Listed below are 9 crystals of space group Pmn2_1 together with their volume per atom and density of states near the Fermi level, as obtained from calculations with PBEsol in GPAW. Mean atomic masses are also listed. They follow from the formula of each crystal rather than from the calculations.

| crystal | volume per atom (Å³) | mean atomic mass (u) | DOS within 0.2 eV of the Fermi level (states/eV per atom) |
|---|---|---|---|
| MgGeB2C | 12.50 | 26.1 | 0.192 |
| CoNiSiGe | 12.29 | 54.6 | 0.344 |
| TiIrGe2 | 15.83 | 96.3 | 0.606 |
| ZrTiSi2 | 15.93 | 48.8 | 0.290 |
| CuAuGe2 | 17.34 | 101.4 | 0.316 |
| CoPtSiGe | 13.88 | 88.7 | 0.220 |
| CdGeB2C | 13.68 | 43.7 | 0.189 |
| NiCuSi2 | 12.58 | 44.6 | 0.398 |
| CoAsS | 14.33 | 55.3 | 0.087 |

Crystals with a larger volume per atom tend to have a higher mean atomic mass as well, although the relation is not strict. Against this tendency, ZrTiSi2 has a larger volume per atom than CoPtSiGe (15.93 Å³ and 13.88 Å³) but a lower mean atomic mass (48.8 u and 88.7 u). Of all crystals listed, CuAuGe2 shows the largest volume per atom (17.34 Å³). At the other end of the range stands CoNiSiGe, with 12.29 Å³. The crystals TiIrGe2 and ZrTiSi2 have nearly the same volume per atom (15.83 Å³ and 15.93 Å³) but clearly different values of mean atomic mass (96.3 u and 48.8 u).

These calculations do not establish that each of the crystals can be prepared, and some have so far been described only on paper.